Calculated band gaps of crystals of space group P3m1

Listed here are band gaps for 10 crystals of space group P3m1. They were obtained from calculations with VASP 6.6.1 at the HSE03 level. Structures were taken from a prior relaxation with PBEsol. The column of mean atomic mass is included for reference and is determined by composition alone.

| crystal | mean atomic mass (u) | band gap (eV) |
|---|---|---|
| AlGePbH | 76.95 | 0.000 |
| Ga2BSb3 | 85.92 | 0.000 |
| Ga2BAs3 | 62.50 | 0.589 |
| AlIn3As3P | 78.40 | 0.922 |
| InAlSb2 | 96.33 | 1.025 |
| Cu2AuCl3 | 71.74 | 1.164 |
| Ga2BP3 | 40.53 | 1.357 |
| BaBeSe2 | 76.07 | 1.500 |
| YAl2InN4 | 39.21 | 2.207 |
| LaYO3 | 55.16 | 5.347 |

In the series Ga2BP3 1.357 eV, Ga2BAs3 0.589 eV, Ga2BSb3 0.000 eV, where one element is replaced by the next heavier member of its group, the band gap falls monotonically. In general, the mean atomic mass is lower where the band gap is larger. The relation is a tendency, not a rule. A counterexample is InAlSb2 against AlGePbH: its band gap is larger (1.025 eV against 0.000 eV), but its mean atomic mass of 96.33 u is higher than the 76.95 u of AlGePbH. One more exception is given by BaBeSe2 and Ga2BAs3. Although the band gap of BaBeSe2 is larger (1.500 eV compared with 0.589 eV), the mean atomic mass of BaBeSe2 is higher (76.07 u compared with 62.50 u).